**Table of volume per atom and density of states at the Fermi level, crystals that contain lead**

Set: 6 crystals that contain lead. Quantities: volume per atom and density of states at the Fermi level. Source: r2SCAN calculations in the unnamed code.

```
crystal    structure  volume per atom (Å³)  DOS at the Fermi level (states/eV per atom)
MgPb            R-3m                 26.05                                          0.3
Si3Ge5Pb2      I-4m2                 24.99                                          0.0
SiPb       rock salt                 24.58                                          0.6
Si9Pb            R3m                 21.74                                          0.1
Au4SnPbP4       Amm2                 20.91                                          0.3
CuPb2H6       I4/mmm                 10.94                                          0.1
```

Of all entries, MgPb shows the largest volume per atom, 26.05 Å³. At the other end is CuPb2H6, with 10.94 Å³. No clear trend links the density of states at the Fermi level to the volume per atom here.